The electron affinity and ionisation energy of films with (010) faces

The table lists the electron affinity and ionisation energy of 8 films with (010) faces, all calculated with PBEsol in VASP 6.6.1. The structures used here come from an earlier relaxation with PBE.

```
crystal	crystal structure	film	electron affinity (eV)	ionisation energy (eV)
Nb2AsP(010)	Imm2	3.4 Å	4.854	4.9
TaNbAsP(010)	Imm2	3.4 Å	4.821	4.9
Ta2AsP(010)	Imm2	3.4 Å	4.817	4.9
GeSn(010)	Imm2	7.2 Å, H-capped	4.481	4.5
SiGeO4(010)	P2_12_12	9.4 Å	4.455	7.5
Ge3TeSeS(010)	Cm	8.0 Å	4.258	5.0
Al4SbAsP2(010)	Cm	4.1 Å	3.774	5.7
YSc2N3(010)	Immm	7.0 Å	3.285	3.4
```

No clear connection between the electron affinity and the ionisation energy appears among these crystals. With almost equal electron affinities (4.481 eV and 4.455 eV), GeSn(010) and SiGeO4(010) still differ clearly in ionisation energy, at 4.5 eV and 7.5 eV.